### Computed defect formation energy, maximum shift of a host atom and gap between filled and empty levels across point defects in crystals that contain selenium

Calculations with CP2K at the rev-vdW-DF2 level have now been completed for 16 point defects in crystals that contain selenium, and the table gives their defect formation energy, maximum shift of a host atom and gap between filled and empty levels.

| crystal | crystal structure | defect | defect formation energy (eV) | max. shift of a host atom (Å) | gap between filled and empty levels (eV) |
|---|---|---|---|---|---|
| W3Se2S4 | P3m1 | S vacancy (site 1 of 4), cell of 35 atoms | 3.632 | 0.065 | 0.372 |
| WMoTe2Se2 | P-6m2 | Se-on-W antisite, cell of 24 atoms | 3.778 | 0.189 | 0.045 |
| Mo4Te6SeS | Pm | Te vacancy (site 3 of 6), cell of 23 atoms | 2.703 | 0.092 | 0.000 |
| PtSn2Se5S | P3m1 | Se-on-Sn antisite (site 1 of 2), cell of 36 atoms | 1.216 | 0.039 | 0.000 |
| SnPbTeSe | R3m | Pb vacancy, cell of 27 atoms | 1.878 | 0.189 | 0.000 |
| Ge2Sb2Se5 | – | Se vacancy (next to 3 Ge and 3 Sb), sheet, cell of 35 atoms | 2.045 | 0.282 | 0.000 |
| WMoSe4 | P-6m2 | W-on-Se antisite (next to 3 W), cell of 24 atoms | 5.739 | 0.165 | 0.000 |
| In2SeS | R3m | S-on-Se antisite, cell of 28 atoms | −0.277 | 0.040 | 0.365 |
| Hf5SeS9 | P3m1 | S vacancy (site 8 of 9), cell of 44 atoms | 4.519 | 0.313 | 0.000 |
| W2Mo2SeS7 | Pm | S-on-Mo antisite (next to 6 S), cell of 24 atoms | 5.782 | 0.069 | 0.074 |
| GeSb2Se4 | R3m | Sb-on-Ge antisite, cell of 28 atoms | 0.393 | 0.071 | 0.000 |
| WMoSe3S | P3m1 | Mo vacancy, cell of 23 atoms | 4.836 | 0.070 | 0.000 |
| Ge2PbTe2Se | P3m1 | Ge-on-Pb antisite, cell of 24 atoms | 0.509 | 0.197 | 0.632 |
| W3MoTe4Se4 | Pm | Mo-on-W antisite (next to 2 Se, 4 Te and 2 W), cell of 24 atoms | −0.466 | 0.015 | 0.000 |
| Bi2SeO2 | I4/mmm | H interstitial, cell of 26 atoms | 0.802 | 0.504 | 0.000 |
| Se | P3_121 | H interstitial, +3% biaxial strain in the (0001) plane, cell of 28 atoms | 0.898 | 0.508 | 0.000 |

Among these crystals, the H interstitial in Se has the largest maximum shift of a host atom (0.508 Å) and the Mo-on-W antisite in W3MoTe4Se4 the smallest (0.015 Å). Across these crystals, gap between filled and empty levels does not follow maximum shift of a host atom in any obvious way. Averaged over the 7 crystals that contain sulfur, the maximum shift of a host atom is 0.098 Å, compared with 0.236 Å for all others. The defects are neutral, and their energies are for atoms exchanged with the pure elements.